Comparing films that contain tellurium by band gap and electron affinity

This step of the workflow collects the band gap and electron affinity of 11 films that contain tellurium, each calculated with PBEsol using Quantum ESPRESSO.

| crystal | crystal structure | film | band gap (eV) | electron affinity (eV) |
|---|---|---|---|---|
| Mg4TeSe3(010) | Cm | 6.5 Å | 2.6 | 3.295 |
| Pb4Te2SeS(010) | C2/m | 4.4 Å | 1.3 | 3.427 |
| Zn6Te5Se(100) | C2 | 12.7 Å | 1.6 | 3.623 |
| MgZn2Te2Se(100) | Imm2 | 6.4 Å | 1.7 | 3.644 |
| ScAlTeC(11-20) | R3m | 3.8 Å | 1.4 | 3.702 |
| ZnCd4Te5(11-20) | R3m | 6.8 Å | 1.5 | 3.705 |
| Cd2Pb3Te2S3(11-20) | R3m | 8.4 Å | 1.0 | 3.813 |
| Sn2Pb3Te3Se2(010) | Imm2 | 9.4 Å | 0.4 | 3.874 |
| Pb2TeS(11-20) | P3m1 | 8.6 Å | 0.6 | 3.891 |
| Sc2GeTe2Se2(100) | Imm2 | 8.4 Å | 0.4 | 4.151 |
| NaGaTe2(101) | I4/mcm | 15.5 Å | 0.6 | 4.226 |

The electron affinity ranges from 3.295 eV for Mg4TeSe3(010) to 4.226 eV for NaGaTe2(101). In this table, a larger electron affinity mostly goes along with a smaller band gap. This does not hold for MgZn2Te2Se(100) and Pb4Te2SeS(010). Although MgZn2Te2Se(100) has the larger electron affinity of the two (3.644 eV against 3.427 eV), its band gap is larger, at 1.7 eV against 1.3 eV.